Using PET-OMAD-S in UPET, we calculated the heat capacity at 300 K, maximum zone-centre phonon frequency without LO shift and volume per atom of 16 crystals of space group P6_3/mmc, and the results are listed below.

| crystal | isobaric heat capacity at 300 K (J/(K·mol of atoms)) | max. phonon at Γ, no LO shift (cm⁻¹) | volume per atom (Å³) |
|---|---|---|---|
| C | 6.6 | 1280.88 | 5.6 |
| AlAgO2 | 18.7 | 760.86 | 11.0 |
| InCuO2 | 20.2 | 705.66 | 13.7 |
| HfBeSi | 19.5 | 695.22 | 13.8 |
| ZrBeSi | 19.5 | 675.00 | 14.2 |
| Li3P | 21.0 | 484.55 | 14.3 |
| BaLiAs | 23.6 | 336.93 | 26.5 |
| NaNbSe2 | 23.7 | 303.61 | 20.0 |
| Cu | 24.2 | 256.04 | 11.3 |
| KZnAs | 25.1 | 241.70 | 25.8 |
| ZrOs2 | 24.2 | 240.87 | 16.5 |
| SrMg2 | 25.0 | 235.98 | 30.4 |
| CaSe | 24.1 | 208.36 | 31.0 |
| Na3Sb | 24.9 | 196.82 | 28.9 |
| SrAuSb | 24.7 | 156.35 | 27.2 |
| BaAgBi | 25.6 | 128.83 | 32.1 |

For heat capacity at 300 K, the extremes are BaAgBi (25.6 J/(K·mol of atoms)), with the highest value, and C (6.6 J/(K·mol of atoms)), with the lowest value. In most cases, the crystals with a higher maximum zone-centre phonon frequency without LO shift show a lower heat capacity at 300 K. Exceptions exist. For KZnAs, the maximum zone-centre phonon frequency without LO shift is 241.70 cm⁻¹ and the heat capacity at 300 K 25.1 J/(K·mol of atoms), for CaSe they are 208.36 cm⁻¹ and 24.1 J/(K·mol of atoms), so the maximum zone-centre phonon frequency without LO shift of KZnAs is higher while its heat capacity at 300 K is higher.